# Computed longitudinal speed of sound and volume per atom, crystals that contain iron

The table lists longitudinal speed of sound and volume per atom for 9 crystals that contain iron, calculated with MACE-MPA-0 in MACE 0.3.16.

| crystal | structure | longitudinal speed of sound (km/s) | volume per atom (Å³) |
|---|---|---|---|
| Fe2PdPt | Pmmm | 4.9 | 14.073 |
| Nb2FePt3 | R-3m | 5.0 | 16.003 |
| MnFeS2O8 | Amm2 | 5.5 | 12.661 |
| FeNi6Sn | P4/mmm | 5.8 | 12.002 |
| Fe3Co2Ni | P4/mmm | 6.0 | 11.709 |
| Mn2ZnFeC | P4/mmm | 6.3 | 11.494 |
| FeMoB2 | Pmc2_1 | 7.4 | 9.283 |
| FeCoB2 | Imma | 8.0 | 7.757 |
| Fe3CoB4 | Imm2 | 8.1 | 7.770 |

Of all entries, Nb2FePt3 has the largest volume per atom at 16.003 Å³, while FeCoB2 has the smallest at 7.757 Å³. Crystals with a larger volume per atom mostly have a lower longitudinal speed of sound. The comparison between Nb2FePt3 and Fe2PdPt breaks the pattern. The volume per atom is 16.003 Å³ for Nb2FePt3 and 14.073 Å³ for Fe2PdPt, but the longitudinal speed of sound of Nb2FePt3, 5.0 km/s, is higher than the 4.9 km/s found for Fe2PdPt.